### Computed elastic constant C11, lattice parameter c and formation energy of selected crystals of space group I4/m that contain nitrogen

For 7 crystals of space group I4/m that contain nitrogen, the elastic constant C11, lattice parameter c and formation energy given here were calculated with PET-MAD-S 1.6, using UPET 0.3.1. No calculation enters the mean atomic mass, which is determined by the formula of each crystal.

| crystal | C11 (GPa) | mean atomic mass (u) | c (Å) | formation energy (eV/atom) |
|---|---|---|---|---|
| Sc5PN4 | 347 | 31.2 | 4.73 | -1.926 |
| YSc4N5 | 382 | 33.9 | 4.59 | -2.136 |
| Sc4InN5 | 360 | 36.5 | 4.52 | -1.761 |
| Sc4GaN5 | 372 | 32.0 | 4.47 | -1.789 |
| Sc4AlN5 | 421 | 27.7 | 4.44 | -2.011 |
| TaNb4N5 | 452 | 62.3 | 4.35 | -1.186 |
| V4N5 | 429 | 30.4 | 3.97 | -1.165 |

Taken as a whole, the data suggest that a larger lattice parameter c is usually accompanied by a lower elastic constant C11. YSc4N5 and Sc4InN5 illustrate that the relation is not strict: YSc4N5 has the larger lattice parameter c of the two (4.59 Å against 4.52 Å), yet the higher elastic constant C11 (382 GPa against 360 GPa). The elastic constant C11 decreases monotonically through the series Sc4AlN5 421 GPa, Sc4GaN5 372 GPa, Sc4InN5 360 GPa, in which one element descends its group.